# Calculated maximum zone-centre phonon frequency without LO shift, shear modulus and bulk modulus of crystals that contain cadmium

Each of the 8 crystals that contain cadmium in the table was calculated with SevenNet-0 in SevenNet, and the columns give the resulting maximum zone-centre phonon frequency without LO shift, shear modulus and bulk modulus.

```
crystal                     max. phonon at Γ, no LO shift (cm⁻¹)  shear modulus (GPa)  bulk modulus (GPa)
RbCdBr3 (cubic perovskite)                                135.41                10.10               26.08
MnCdS2 (I-42d)                                            277.32                15.53               53.50
SrCaCdPt2 (Imm2)                                          160.51                18.32               68.68
Al2Cd3O6 (R3m)                                            583.23                19.09              123.86
Zn5Cd3Se3S5 (Cm)                                          284.01                20.12               56.91
CaZnCd2O4 (Pm)                                            475.89                20.82               87.79
MgZnCd2O4 (Pm)                                            516.29                28.32              102.56
Mg5Cd2O7 (I4/mmm)                                         574.34                63.75              154.29
```

- In this table, bulk modulus and maximum zone-centre phonon frequency without LO shift tend to rise together.
- The tendency does not hold for SrCaCdPt2 and MnCdS2. With 68.68 GPa against 53.50 GPa, SrCaCdPt2 leads in bulk modulus, while its maximum zone-centre phonon frequency without LO shift of 160.51 cm⁻¹ is lower than the 277.32 cm⁻¹ of MnCdS2.
- The highest bulk modulus in the table belongs to Mg5Cd2O7 (154.29 GPa), the lowest to RbCdBr3 (26.08 GPa).